Point defects in crystals that contain germanium: maximum shift of a host atom, defect formation energy and outward shift of the neighbours

This log entry collects the maximum shift of a host atom, defect formation energy and outward shift of the neighbours of 13 point defects in crystals that contain germanium, calculated at the PET-OMAD-S level in UPET 0.3.1.

| crystal | crystal structure | defect | max. shift of a host atom (Å) | defect formation energy (eV) | mean outward shift of neighbours (Å) |
|---|---|---|---|---|---|
| Ge7C | P-43m | C vacancy, cell of 31 atoms | 0.12 | -0.23 | -0.1 |
| Si3Ge7 | R3m | Ge-on-Si antisite (site 3 of 3), cell of 30 atoms | 0.04 | -0.04 | 0.0 |
| SiGe3 | P2_1/m | Ge-on-Si antisite, cell of 32 atoms | 0.04 | 0.03 | 0.0 |
| Si3Ge7C4 | R3m | Ge-on-Si antisite (next to 3 Ge and 1 Si), cell of 42 atoms | 0.05 | 0.17 | 0.0 |
| Si4GeC3 | Pmm2 | Ge vacancy, cell of 31 atoms | 0.40 | 0.22 | -0.2 |
| Ge6TeSe5 | Cm | Ge vacancy (site 3 of 4), cell of 35 atoms | 0.28 | 0.29 | 0.1 |
| WSiGe | I4mm | Ge vacancy, cell of 26 atoms | 0.20 | 1.78 | 0.0 |
| Si3Ge5Sn2 | R3m | Si vacancy (next to 4 Ge), cell of 29 atoms | 0.95 | 2.15 | -0.4 |
| SiGe2Sn | P3m1 | Ge vacancy (next to 3 Ge and 1 Sn), cell of 35 atoms | 0.79 | 2.21 | -0.4 |
| NbW2Si5Ge | Cm | Si vacancy (site 5 of 5), cell of 26 atoms | 0.14 | 2.64 | 0.0 |
| Si3Ge | Pm | Si vacancy (site 3 of 9), cell of 23 atoms | 0.43 | 2.82 | -0.2 |
| Si4Ge5Sn | I-4 | Ge vacancy (next to 4 Si), cell of 39 atoms | 0.55 | 2.91 | -0.5 |
| GeC | P6_3mc | C-on-Ge antisite (site 1 of 3), cell of 36 atoms | 0.31 | 3.19 | -0.3 |

At the top of the range sits the C-on-Ge antisite in GeC, with a defect formation energy of 3.19 eV. The C vacancy in Ge7C is at the bottom with -0.23 eV. On the whole, defect formation energy and maximum shift of a host atom rise together. Where the defect formation energy is higher, the maximum shift of a host atom is mostly larger too. Not every pair follows the tendency. The defect formation energy of the C-on-Ge antisite in GeC is higher than that of the Si vacancy in Si3Ge5Sn2 (3.19 eV versus 2.15 eV), while its maximum shift of a host atom of 0.31 Å is smaller than the 0.95 Å of the Si vacancy in Si3Ge5Sn2. All defects are taken as neutral. Energies refer to atoms exchanged with the pure elements.